We calculate the minimum direct gaps of 7 crystals that contain oxygen with PBEsol0, using VASP, and collect the results below. We relax all structures with PBEsol before these calculations. The mean atomic mass column reflects the formula of each crystal, not a computed value.

```json
[
  {"crystal": "TiO2", "structure": "Pbcn", "minimum direct gap (eV)": 5.0, "mean atomic mass (u)": 26.6},
  {"crystal": "YSc2InO6", "structure": "R32", "minimum direct gap (eV)": 4.5, "mean atomic mass (u)": 39.0},
  {"crystal": "ZrO2", "structure": "Pca2_1", "minimum direct gap (eV)": 6.4, "mean atomic mass (u)": 41.1},
  {"crystal": "Ba2LaNbO6", "structure": "C2/m", "minimum direct gap (eV)": 5.4, "mean atomic mass (u)": 60.2},
  {"crystal": "La3ReO8", "structure": "Cmcm", "minimum direct gap (eV)": 3.6, "mean atomic mass (u)": 60.9},
  {"crystal": "LaIn2BiO6", "structure": "P-3m1", "minimum direct gap (eV)": 4.3, "mean atomic mass (u)": 67.4},
  {"crystal": "BaPbO3", "structure": "I4/mcm", "minimum direct gap (eV)": 1.1, "mean atomic mass (u)": 78.5}
]
```

ZrO2 has the largest minimum direct gap in the table, at 6.4 eV, and BaPbO3 the smallest, at 1.1 eV. Crystals with a higher mean atomic mass mostly have a smaller minimum direct gap. One exception is ZrO2 compared with TiO2. Its mean atomic mass is higher (41.1 u against 26.6 u), while its minimum direct gap is larger (6.4 eV against 5.0 eV).